**Results for crystals that contain arsenic: minimum direct gaps**

For this report I calculated the minimum direct gaps of 12 crystals that contain arsenic with LDA, using SIESTA, and the results are collected in the table. Before these calculations, I had relaxed the crystal structures with PBE. The mean atomic mass in the table is not a result of my calculations. It follows directly from the formula of each crystal.

```
crystal            mean atomic mass (u)  minimum direct gap (eV)
AlGaInAs3 (Imm2)                     73                    0.172
Ga5As4P (R3m)                        68                    0.256
AlIn3As2P2 (Pmm2)                    73                    0.288
Al2Ga3As5 (Imm2)                     64                    0.628
Al2Ga3As4P (R3m)                     59                    0.758
Al5GaAs6 (Cm)                        55                    1.069
Al3SbAs2 (Imm2)                      59                    1.121
TaAg2AsO6 (R-3)                      57                    1.172
K2TaAsO6 (Fm-3m)                     43                    1.413
Al2AsP (R3m)                         40                    2.013
Y2TaAsO8 (Cm)                        47                    2.923
ScAsO4 (I4_1/amd)                    31                    3.249
```

- As far as I can see, the mean atomic mass tends to be lower where the minimum direct gap is larger, with some exceptions.
- An example that breaks the pattern is AlIn3As2P2 compared with Ga5As4P. Its minimum direct gap (0.288 eV) is larger than that of Ga5As4P (0.256 eV), and still its mean atomic mass (73 u) is higher than the 68 u of Ga5As4P.
- If I only take the 4 crystals that contain oxygen, the mean minimum direct gap is 2.189 eV. The other crystals give a mean of 0.788 eV.
- I found the largest minimum direct gap for ScAsO4, at 3.249 eV, while the smallest belongs to AlGaInAs3, at 0.172 eV.